Here are minimum direct gap, density and volume per atom for 9 crystals that contain cadmium. None of these are measured. They were calculated with r2SCAN in VASP 6.6.1.

```
crystal	minimum direct gap (eV)	density (g/cm³)	volume per atom (Å³)
CdTiO3 (Pna2_1)	2.735	6.2	11.1
CdZnS2 (Ima2)	1.902	4.5	22.4
HfCd4SiO8 (P2/m)	1.822	7.7	12.0
MgZnCdO3 (Cm)	1.245	5.2	13.2
Cd2SeS (Pmn2_1)	1.177	5.1	27.1
CdAs2 (I4_122)	1.169	5.7	25.5
ZnCd4Se5 (I-4m2)	1.105	5.5	27.6
Cd4Te2SeS (P-42m)	0.920	5.5	31.0
CdTe (P3_121)	0.710	6.3	31.5
```

The largest minimum direct gap in the table belongs to CdTiO3. The smallest belongs to CdTe. Minimum direct gap and volume per atom tend to move in opposite directions. Where the minimum direct gap is larger, the volume per atom is usually smaller. The tendency does not hold for CdZnS2 and HfCd4SiO8. The minimum direct gap is 1.902 eV for CdZnS2 and 1.822 eV for HfCd4SiO8. The volume per atom is 22.4 Å³ for CdZnS2 and 12.0 Å³ for HfCd4SiO8, so larger for CdZnS2. These calculations do not show whether all of these crystals can be made. Some exist only on paper.